### Results for crystals that contain mercury: shear modulus, maximum zone-centre phonon frequency without LO shift, longitudinal speed of sound and formation energy

Calculations with PBEsol in VASP 6.6.1 gave the shear modulus, maximum zone-centre phonon frequency without LO shift, longitudinal speed of sound and formation energy of the 15 crystals that contain mercury listed here.

```
crystal	shear modulus (GPa)	max. phonon at Γ, no LO shift (cm⁻¹)	longitudinal speed of sound (km/s)	formation energy (eV/atom)
HgAs2O6 (P-31m)	42.1	704	5.241	-1.131
Ag2HgSiTe4 (I-42m)	14.7	341	3.242	-0.064
ZnCdHgS3 (P3m1)	19.9	323	4.003	-0.505
Cd4HgS5 (R3m)	17.1	294	3.950	-0.529
CdHgS2 (P3m1)	16.5	291	3.646	-0.394
MgZnHg2Te4 (Pmm2)	15.0	270	3.124	-0.361
Zn3CdHgSe5 (Imm2)	21.6	227	3.826	-0.536
NiCu2Hg (P4/mmm)	58.3	224	4.394	0.082
ZnHg2Se3 (P3m1)	17.0	213	3.251	-0.320
Cd3HgTeSe3 (P3m1)	13.9	186	3.272	-0.429
HgZnTe2 (P3m1)	17.2	172	3.119	-0.244
Hg4TeSe3 (Pmm2)	14.0	168	2.903	-0.179
Hg4TeSe3 (P-43m)	13.7	162	2.894	-0.178
Hg4Te3Se (P3m1)	13.3	160	2.779	-0.141
LaZnHg2 (Heusler)	8.9	126	2.728	-0.418
```

Of all entries, the maximum zone-centre phonon frequency without LO shift of HgAs2O6 was highest (704 cm⁻¹), and that of LaZnHg2 was lowest (126 cm⁻¹). A higher maximum zone-centre phonon frequency without LO shift generally went together with a higher longitudinal speed of sound. One exception was Ag2HgSiTe4: its maximum zone-centre phonon frequency without LO shift was higher than that of NiCu2Hg (341 cm⁻¹ against 224 cm⁻¹), yet its longitudinal speed of sound was lower (3.242 km/s against 4.394 km/s). MgZnHg2Te4 also departed from the tendency when compared with Cd3HgTeSe3. Its maximum zone-centre phonon frequency without LO shift was higher (270 cm⁻¹ against 186 cm⁻¹), but its longitudinal speed of sound was lower (3.124 km/s against 3.272 km/s).